Crystals of space group P1: calculated band gap and effective electron mass

Listed here are 11 crystals of space group P1 together with their band gap and effective electron mass, as calculated in Quantum ESPRESSO 7.5 at the PBE level.

<table>
<tr><th>crystal</th><th>band gap (eV)</th><th>electron mass (mₑ)</th></tr>
<tr><td>TiSi2GeN4O2</td><td>2.608</td><td>1.990</td></tr>
<tr><td>Zr3HfO8</td><td>3.705</td><td>1.640</td></tr>
<tr><td>NaLi7B4O10</td><td>4.491</td><td>0.689</td></tr>
<tr><td>GaInP6O18</td><td>4.584</td><td>0.635</td></tr>
<tr><td>LuScSiGeO7</td><td>4.580</td><td>0.518</td></tr>
<tr><td>Mg3ZnSi4N8</td><td>3.612</td><td>0.350</td></tr>
<tr><td>Ge2Se3S</td><td>1.599</td><td>0.338</td></tr>
<tr><td>Al5GaIn2O12</td><td>2.860</td><td>0.316</td></tr>
<tr><td>Sc5Ga2InN8</td><td>1.454</td><td>0.301</td></tr>
<tr><td>ScAlGa4In2O12</td><td>1.800</td><td>0.252</td></tr>
<tr><td>Al2In4As5P</td><td>0.325</td><td>0.027</td></tr>
</table>

Of the crystals listed, GaInP6O18 has the largest band gap (4.584 eV) and Al2In4As5P the smallest (0.325 eV). As a rule, though not always, a larger effective electron mass comes with a larger band gap.

TiSi2GeN4O2 and LuScSiGeO7 run against this trend. The effective electron mass of TiSi2GeN4O2 is larger (1.990 mₑ versus 0.518 mₑ), while its band gap is smaller (2.608 eV versus 4.580 eV). Crystals that contain oxygen, of which there are 7, have a mean band gap of 3.518 eV. The rest average 1.748 eV.